### Crystals that contain silver compared by band gap, Debye temperature, Young's modulus and Poisson's ratio

The table collects calculated band gap, Debye temperature, Young's modulus and Poisson's ratio for 8 crystals that contain silver. The method was BEEF-vdW, and the program VASP.

| crystal | structure | band gap (eV) | elastic Debye temperature (K) | Young's modulus (GPa) | Poisson's ratio |
|---|---|---|---|---|---|
| Al4Co2AgRu | I4/mmm | 0.00 | 497.35 | 218 | 0.27 |
| Al2CuAgTe4 | I-4 | 1.01 | 205.65 | 49 | 0.31 |
| Mg2AlAgSe4 | I-42m | 1.81 | 232.11 | 45 | 0.34 |
| AlAgTe2 | I-42d | 1.11 | 182.18 | 40 | 0.33 |
| InAgS2 | I-42d | 0.49 | 198.02 | 38 | 0.36 |
| InTlAg2S4 | I-4 | 0.00 | 177.15 | 35 | 0.37 |
| TlAgS2 | I-42d | 0.00 | 160.24 | 32 | 0.37 |
| AgHgSCl | Pmma | 1.44 | 104.27 | 14 | 0.39 |

The highest Debye temperature in the table belongs to Al4Co2AgRu, at 497.35 K, and the lowest to AgHgSCl, at 104.27 K. By and large, Young's modulus and Debye temperature rise together in this table, with a higher Young's modulus usually meaning a higher Debye temperature. An exception is Al2CuAgTe4: its Young's modulus is higher than that of Mg2AlAgSe4 (49 GPa against 45 GPa), yet its Debye temperature is lower (205.65 K against 232.11 K). The mean Debye temperature is 159.92 K for the 4 crystals that contain sulfur and 279.32 K for the rest of the table.